In Quantum ESPRESSO 7.5, we ran PBEsol calculations on 14 point defects in crystals that contain cobalt. The table holds the resulting density of states near the Fermi level and outward shift of the neighbours.

```
crystal,crystal structure,defect,DOS within 0.4 eV of the Fermi level (states/eV per atom),mean outward shift of neighbours (Å)
TiNbCo4,F-43m,"Ti vacancy, cell of 23 atoms",1.41,-0.042
CoNi,R-3m,"Ni vacancy, cell of 31 atoms",1.20,-0.027
CoPt,P4/mmm,"Pt-on-Co antisite, cell of 32 atoms",1.12,0.043
Co3Au,Cu3Au type,"Au-on-Co antisite, cell of 32 atoms",1.07,0.085
NbCo3,Cu3Au type,"Nb vacancy, cell of 31 atoms",1.02,-0.105
CoNiCu,I4mm,"Co vacancy, cell of 26 atoms",1.00,-0.015
AlCo,R-3m,"Co vacancy, cell of 31 atoms",0.88,0.033
TaCoW2,F-43m,"Ta vacancy, cell of 31 atoms",0.86,-0.038
ZrCo2Si2,I4/mmm,"Co vacancy, cell of 24 atoms",0.57,-0.251
TiAlCoRh,P4mm,"Al vacancy, cell of 31 atoms",0.55,-0.007
CoSi2,fluorite,"Si vacancy, cell of 23 atoms",0.44,-0.015
CoAgSi4,R-3m,"Co-on-Si antisite (10-fold site), cell of 24 atoms",0.43,-0.081
Al2CoRu,Heusler,"Al-on-Ru antisite, cell of 32 atoms",0.37,0.089
CoP3,Im-3,"Co vacancy, cell of 31 atoms",0.21,-0.032
```

If you sort the crystals by density of states near the Fermi level, the outward shift of the neighbours column shows no clear pattern. The density of states near the Fermi level ranges from 0.21 states/eV per atom for the Co vacancy in CoP3 to 1.41 states/eV per atom for the Ti vacancy in TiNbCo4. If you split the table into the 3 crystals that contain silicon and the rest, the mean density of states near the Fermi level is 0.48 states/eV per atom for the first group and 0.88 states/eV per atom for the second.